Crystals that contain palladium and their elastic constant C44, elastic constant C11 and formation energy

Each row is one of 13 crystals that contain palladium. The columns give the elastic constant C44, elastic constant C11 and formation energy. These are calculated values (MACE-MPA-0, MACE).

```
crystal              C44 (GPa)  C11 (GPa)  formation energy (eV/atom)
Cd2Ag4AuPd (R-3m)        15.29     144.96                     -0.0987
AgAuPd2Ge2 (P3m1)        16.52     109.90                     -0.1533
NiPdGe (P3m1)            24.47     208.02                     -0.3123
BaCoPdAs2 (I-4m2)        27.50     102.14                     -0.6212
Mg2Co3Pd3C2 (P-4m2)      38.13     241.79                     -0.0589
Ti4Pd3Ir (P4/mmm)        43.76     187.20                     -0.5936
LiPd (CsCl type)         46.31      84.39                     -0.4261
TiPdRuSi6 (P3m1)         48.56     113.72                     -0.2584
Co3Cu2Pd (P3m1)          68.03     294.12                      0.1110
Ni2Pd (CdI2 type)        73.08     312.32                      0.0750
MnFePdSi (F-43m)         75.62     189.41                     -0.2561
FePd3Pt4 (P-4m2)         96.99     279.75                     -0.1067
Pd3Ru (Cu3Au type)      111.29     239.47                      0.2051
```

Crystals with a higher formation energy tend to have a higher elastic constant C11 as well. Not all crystals follow it. Cd2Ag4AuPd has a higher formation energy than NiPdGe, -0.0987 eV/atom versus -0.3123 eV/atom. Its elastic constant C11, however, is lower: 144.96 GPa versus 208.02 GPa. The formation energy spans from -0.6212 eV/atom for BaCoPdAs2 to 0.2051 eV/atom for Pd3Ru.